Survey of crystals that contain sulfur: density and effective electron mass

This table gives calculated density and effective electron mass for 16 crystals that contain sulfur. The method is PBE+D3(BJ), and the program is ABINIT 10.8.3. No calculation enters the mean atomic mass, which is fixed by the formula of each crystal.

<table>
<tr><th>crystal</th><th>density (g/cm³)</th><th>mean atomic mass (u)</th><th>electron mass (mₑ)</th></tr>
<tr><td>Al4Te2SeS (Cm)</td><td>3.69</td><td>59</td><td>0.341</td></tr>
<tr><td>SnS2 (CdI2 type)</td><td>4.49</td><td>61</td><td>0.387</td></tr>
<tr><td>In2SeS (P-6m2)</td><td>5.10</td><td>85</td><td>0.092</td></tr>
<tr><td>BeS (wurtzite)</td><td>2.44</td><td>21</td><td>0.419</td></tr>
<tr><td>GaInS2 (P-6m2)</td><td>4.33</td><td>62</td><td>0.160</td></tr>
<tr><td>In4Te2SeS (Cm)</td><td>5.44</td><td>103</td><td>0.076</td></tr>
<tr><td>AlGa3Te2SeS (P3m1)</td><td>4.71</td><td>75</td><td>0.161</td></tr>
<tr><td>Al3GaTe2SeS (P3m1)</td><td>4.05</td><td>65</td><td>0.442</td></tr>
<tr><td>Al4Se3S (P3m1)</td><td>3.29</td><td>47</td><td>0.679</td></tr>
<tr><td>CaS (rock salt)</td><td>2.68</td><td>36</td><td>0.413</td></tr>
<tr><td>CdSnS2 (R3m)</td><td>4.54</td><td>74</td><td>0.560</td></tr>
<tr><td>Se2S (C2)</td><td>4.41</td><td>63</td><td>0.201</td></tr>
<tr><td>Al2Ga2Te2SeS (P3m1)</td><td>4.37</td><td>70</td><td>0.165</td></tr>
<tr><td>CdSiCS (P3m1)</td><td>4.97</td><td>46</td><td>0.309</td></tr>
<tr><td>Ga4TeSeS2 (P3m1)</td><td>4.70</td><td>69</td><td>0.123</td></tr>
<tr><td>Ga2SeS (P-6m2)</td><td>4.52</td><td>63</td><td>0.164</td></tr>
</table>

The effective electron mass ranges from 0.076 mₑ for In4Te2SeS to 0.679 mₑ for Al4Se3S. As a rule, though not without exceptions, a larger effective electron mass goes with a lower density in this table. CdSnS2 and Al4Te2SeS go against the tendency. With 0.560 mₑ against 0.341 mₑ, the effective electron mass of CdSnS2 is larger, while its density, 4.54 g/cm³, is higher than that of Al4Te2SeS, 3.69 g/cm³. A mean effective electron mass of 0.109 mₑ holds for the 3 crystals that contain indium, against 0.336 mₑ for the rest. Some of the crystals listed exist only on paper. The calculations do not tell which of them can be made.